Listed below are the volumes per atom of 14 crystals that contain barium. The numbers come from calculations with SevenNet-0 as the method and SevenNet as the code. The mean atomic mass in the table is not a calculated result but follows directly from the formula.

| crystal | structure | mean atomic mass (u) | volume per atom (Å³) |
|---|---|---|---|
| BaCaTi2O6 | Amm2 | 36.9 | 12.73 |
| Ba3NbGa3Si2O14 | P321 | 43.2 | 14.82 |
| BaSrCo2O6 | P4/mmm | 43.9 | 12.15 |
| BaCaZr2O6 | P4/mmm | 45.6 | 14.91 |
| Ba3SrZr2O8 | Amm2 | 57.9 | 17.15 |
| BaSrHfNbO6 | F-43m | 59.2 | 14.26 |
| Ba4ZrHfSn2O12 | I4/mmm | 62.4 | 14.90 |
| Ba2Cu3AgO4 | C2/m | 63.7 | 17.73 |
| Ba2BiSbO6 | Fm-3m | 70.1 | 16.30 |
| BaCdPF | P4/nmm | 74.9 | 23.19 |
| BaCd2P2 | P-3m1 | 84.8 | 26.29 |
| BaGa3Sn2 | P-3m1 | 97.3 | 26.90 |
| Ba3SnO | Pm-3m | 109.3 | 33.72 |
| BaSn5 | P6/mmm | 121.8 | 31.07 |

No crystal here exceeds Ba3SnO in volume per atom, which reaches 33.72 Å³, and none falls below BaSrCo2O6, which comes to 12.15 Å³. The mean atomic mass and the volume per atom move mostly in the same direction: a higher mean atomic mass usually goes with a larger volume per atom. Compare BaSrHfNbO6 with BaCaZr2O6: although BaSrHfNbO6 has the higher mean atomic mass, 59.2 u as opposed to 45.6 u, its volume per atom (14.26 Å³) is smaller than that of BaCaZr2O6 (14.91 Å³). The 10 crystals that contain oxygen have a mean volume per atom of 16.87 Å³, the others one of 26.86 Å³.